For 6 crystals that contain scandium the calculated effective electron mass, electronic permittivity, minimum direct gap and effective hole mass are given below. The calculations used r2SCAN and were run in the unnamed code. These calculations start from structures relaxed earlier with PBE.

| crystal | structure | electron mass (mₑ) | electronic relative permittivity | minimum direct gap (eV) | hole mass (mₑ) |
|---|---|---|---|---|---|
| Sc3In2N5 | C2/m | 0.6 | 8.578 | 2.07 | 0.5 |
| ScGa2N3 | P6_3mc | 0.2 | 5.948 | 2.47 | 0.6 |
| Sc3Ga2N5 | C2/m | 0.5 | 8.620 | 1.95 | 0.5 |
| Sc3AlGa2N6 | Cm | 0.3 | 5.848 | 2.86 | 0.9 |
| KScF4 | I-4m2 | 2.6 | 1.982 | 6.77 | 4.1 |
| ScGa5N6 | P3m1 | 0.2 | 5.777 | 2.27 | 0.6 |

The largest minimum direct gap in the table belongs to KScF4 (6.77 eV), the smallest to Sc3Ga2N5 (1.95 eV). In most pairs of crystals, the one with the larger effective hole mass also has the larger minimum direct gap.